**Density of states near the Fermi level and Fermi velocity of elemental crystals**

Calculated values of the density of states near the Fermi level and Fermi velocity are reported for 6 elemental crystals. All calculations were performed with VASP at the G0W0@PBEsol level. The crystal structures had been relaxed beforehand with PBEsol.

| crystal | structure | DOS within 0.2 eV of the Fermi level (states/eV per atom) | mean Fermi velocity (×10⁵ m/s) |
|---|---|---|---|
| Sb | fcc | 0.68 | 14.3 |
| Cu | hcp | 0.33 | 9.9 |
| Pt | bcc | 0.91 | 7.2 |
| Mo | fcc | 1.30 | 5.1 |
| W | fcc | 1.29 | 4.6 |
| Pt | fcc | 1.78 | 4.4 |

With 1.78 states/eV per atom, the density of states near the Fermi level of Pt (fcc) is the highest in the set. The lowest density of states near the Fermi level, 0.33 states/eV per atom, is calculated for Cu. A broad inverse correlation between Fermi velocity and density of states near the Fermi level is observed, with a higher Fermi velocity mostly going together with a lower density of states near the Fermi level. One counterexample is found in Sb, whose Fermi velocity is higher than that of Cu (14.3 ×10⁵ m/s against 9.9 ×10⁵ m/s) while its density of states near the Fermi level is higher (0.68 states/eV per atom against 0.33 states/eV per atom).